This brief covers 9 crystals of three elements. For each, it gives Debye temperature, effective hole mass, formation energy and bulk modulus. The values come from PBEsol calculations run in VASP.

| crystal | elastic Debye temperature (K) | hole mass (mₑ) | formation energy (eV/atom) | bulk modulus (GPa) |
|---|---|---|---|---|
| CaMgO2 (R-3m) | 728.87 | 0.9 | -2.8653 | 132.49 |
| RbAg3Br4 (Pm-3m) | 150.03 | 0.7 | -0.5994 | 35.50 |
| SrPbF4 (R-3m) | 281.66 | 4.7 | -3.1642 | 75.43 |
| NbTlPt (half-Heusler) | 247.90 | 0.2 | -0.1332 | 163.22 |
| KNaSe (P4/nmm) | 220.25 | 2.4 | -1.0417 | 20.86 |
| LuVS4 (I4_1/amd) | 272.59 | 1.0 | -1.1679 | 64.69 |
| TaRuBi (half-Heusler) | 252.99 | 0.6 | 0.0143 | 174.42 |
| B4AsP3 (I-42m) | 926.44 | 0.3 | -0.3286 | 162.18 |
| In2SiF6 (Fm-3m) | 130.97 | 1.8 | -2.5359 | 24.79 |

Sorting by formation energy roughly reverses the order by effective hole mass. The crystals with a higher formation energy mostly show a smaller effective hole mass. Not every pair fits. For KNaSe, the formation energy is -1.0417 eV/atom, higher than the -2.8653 eV/atom of CaMgO2. Its effective hole mass of 2.4 mₑ is larger than the 0.9 mₑ of CaMgO2. The effective hole mass spans from 0.2 mₑ for NbTlPt to 4.7 mₑ for SrPbF4.